## Overview of lattice parameter c and band gap in crystals of space group I-4m2 that contain fluorine

The table lists the lattice parameter c and band gap of 6 crystals of space group I-4m2 that contain fluorine, calculated with PBEsol in GPAW 26.7.0.

| crystal | c (Å) | band gap (eV) |
|---|---|---|
| KInF4 | 3.29 | 4.1 |
| KScF4 | 3.31 | 6.0 |
| KAlF4 | 3.56 | 6.4 |
| CsGaF4 | 3.92 | 5.3 |
| KGaF4 | 3.45 | 4.9 |
| CsAlF4 | 4.03 | 6.7 |

Crystals with a larger lattice parameter c mostly have a larger band gap as well, though not without exception. Compare CsGaF4 and KScF4: the lattice parameter c is 3.92 Å for CsGaF4 and 3.31 Å for KScF4, yet the band gap of CsGaF4, 5.3 eV, is smaller than that of KScF4, 6.0 eV. Replacing one element by the next in its group lowers the band gap at each step: KAlF4 6.4 eV, KGaF4 4.9 eV, KInF4 4.1 eV.